This table holds calculated band gap and shear modulus for 20 crystals that contain cadmium. The calculations used PBEsol as implemented in VASP.

```
crystal              band gap (eV)  shear modulus (GPa)
Mg3CdTe4 (Cm)                  1.8                 11.6
Mg3CdTe4 (Pm)                  1.8                 11.7
MgCd5Te4Se2 (P3m1)             0.4                 13.3
Cd4HgTe5 (Imm2)                0.3                 14.1
CdSe3C (R-3c)                  0.2                 14.5
Cd3HgSe3S (R3m)                0.2                 15.2
CsKCd2Cl6 (Fm-3m)              1.7                 15.2
Mg2ZnCdSe4 (Pm)                1.3                 17.3
ZnCd2Se3 (Imm2)                0.6                 18.8
GdCd (CsCl type)               0.0                 22.7
Zn2Cd2SeS3 (Fmm2)              1.2                 23.2
MgZn2CdS4 (I-42m)              2.0                 24.1
Y2CdHg (P4/mmm)                0.0                 27.9
CdPbS2 (C2/m)                  0.5                 28.8
LiCdPdSn (F-43m)               0.0                 29.2
CaCd2 (P6_3/mmc)               0.0                 29.9
MgZn4CdO6 (P3m1)               0.3                 34.2
HfCd2 (cubic Laves)            0.0                 50.0
Sr3CdO4 (Pm-3m)                0.6                 59.3
ZrCdO3 (R3c)                   2.6                 66.8
```

Of all entries, ZrCdO3 shows the highest shear modulus (66.8 GPa) and Mg3CdTe4 (Cm) the lowest shear modulus (11.6 GPa). No trend links the band gap to the shear modulus among the listed crystals. The mean shear modulus is 53.4 GPa among the 3 crystals that contain oxygen and 21.6 GPa among the others.

Band gaps calculated with PBEsol are usually smaller than measured ones.